Volume per atom and density of elemental crystals

Let's look at 12 elemental crystals. We use VASP with revPBE+D4 to calculate their volume per atom and density, and the table sums them up.

| crystal | volume per atom (Å³) | density (g/cm³) |
|---|---|---|
| Rb (bcc) | 93.5 | 1.52 |
| Al (hcp) | 15.7 | 2.85 |
| C (P6_3/mmc) | 5.6 | 3.57 |
| I (Fmmm) | 36.2 | 5.82 |
| Zr (hcp) | 23.3 | 6.50 |
| Ge (Cmmm) | 18.3 | 6.58 |
| Ga (C2/c) | 17.5 | 6.62 |
| In (hcp) | 26.3 | 7.25 |
| Sn (bcc) | 26.1 | 7.55 |
| Gd (hcp) | 33.1 | 7.89 |
| Mo (bcc) | 15.4 | 10.35 |
| Re (P6_3/mmc) | 14.6 | 21.15 |

Sorting by volume per atom doesn't sort the crystals by density in any clear way. Density is the mean atomic mass divided by the volume per atom. With the mass in u and the volume in Å³, we multiply by 1.6605 to get g/cm³. Rb has the largest volume per atom in the table, 93.5 Å³, and C has the smallest, 5.6 Å³.